The minimum direct gaps of 7 crystals that contain barium were computed at the LDA+U level with Quantum ESPRESSO. The table below collects the results. The crystal structures had been relaxed with PBEsol before these calculations. The column for mean atomic mass was derived from the chemical formula, not calculated.

| crystal | minimum direct gap (eV) | mean atomic mass (u) |
|---|---|---|
| BaSrPb2O6 (Imm2) | 0.38 | 73.53 |
| BaTiO3 (cubic perovskite) | 2.30 | 46.64 |
| Ba2ZrTiO6 (P4/mmm) | 2.32 | 50.97 |
| BaSrTi2O6 (Pmm2) | 2.45 | 41.67 |
| BaCaTi2O6 (P4mm) | 2.74 | 36.91 |
| BaTiO3 (R3m) | 2.87 | 46.64 |
| BaTi2O5 (C2) | 2.89 | 39.13 |

The largest minimum direct gap was found for BaTi2O5, at 2.89 eV. The smallest minimum direct gap belonged to BaSrPb2O6, at 0.38 eV. Minimum direct gap and mean atomic mass tended to move in opposite directions: where the minimum direct gap was larger, the mean atomic mass was mostly lower. One exception was BaTiO3 (R3m): its minimum direct gap was larger than that of BaSrTi2O6 (2.87 eV against 2.45 eV), yet its mean atomic mass was higher (46.64 u against 41.67 u).